Listed here are 7 crystals that contain gallium together with their mean nearest-neighbour distance, transverse speed of sound, Young's modulus and longitudinal speed of sound, each obtained from a PBEsol calculation in Quantum ESPRESSO 7.5.

```
crystal           mean nearest-neighbour distance (Å)  transverse speed of sound (km/s)  Young's modulus (GPa)  longitudinal speed of sound (km/s)
ScAl2GaN4 (I-4)                                 1.930                             4.390                  203.6                                8.41
Nb2GaInO8 (P2)                                  1.935                             3.346                  183.1                                6.79
Ga3As2N (Cmc2_1)                                2.130                             3.093                  137.9                                5.43
Mg3GaP (Pm-3m)                                  2.621                             2.829                   53.0                                5.33
Ga3SbAs2 (I-4m2)                                2.499                             2.616                   92.4                                4.52
GaP (rock salt)                                 2.542                             2.523                   87.5                                5.31
GaPd (CsCl type)                                2.653                             1.729                   85.9                                4.46
```

Taken as a whole, the table shows a tendency for the mean nearest-neighbour distance to be smaller in crystals whose Young's modulus is higher. For GaPd (Young's modulus 85.9 GPa, mean nearest-neighbour distance 2.653 Å) and Mg3GaP (Young's modulus 53.0 GPa, mean nearest-neighbour distance 2.621 Å), the tendency fails: the higher Young's modulus belongs to GaPd, yet its mean nearest-neighbour distance is larger. ScAl2GaN4 shows the highest Young's modulus in the table (203.6 GPa), while the lowest belongs to Mg3GaP (53.0 GPa).